For 7 crystals of four elements, the minimum direct gaps were calculated with LDA in SIESTA 5.4.2. The results are listed in the table below. Structural relaxation preceded the calculations and was done with PBE. The mean atomic masses are determined by the formulas, not by the calculations.

```
crystal     structure  mean atomic mass (u)  minimum direct gap (eV)
Ba2SrZr3O9       Cmmm                 52.00                     3.30
Sr3Nb2CdO9      P-3m1                 47.00                     2.91
Y2ScInN4       I4/mmm                 49.20                     0.36
Ba2CaSn3O9     P4/mmm                 54.32                     0.91
YZnAsO         P4/nmm                 61.30                     1.23
K2TaAgS4         Fddd                 61.91                     2.36
Si5SnPbC5          P3                 43.87                     1.45
```

The minimum direct gap is largest for Ba2SrZr3O9 (3.30 eV) and smallest for Y2ScInN4 (0.36 eV). Sorted by mean atomic mass, the crystals show no systematic order in minimum direct gap.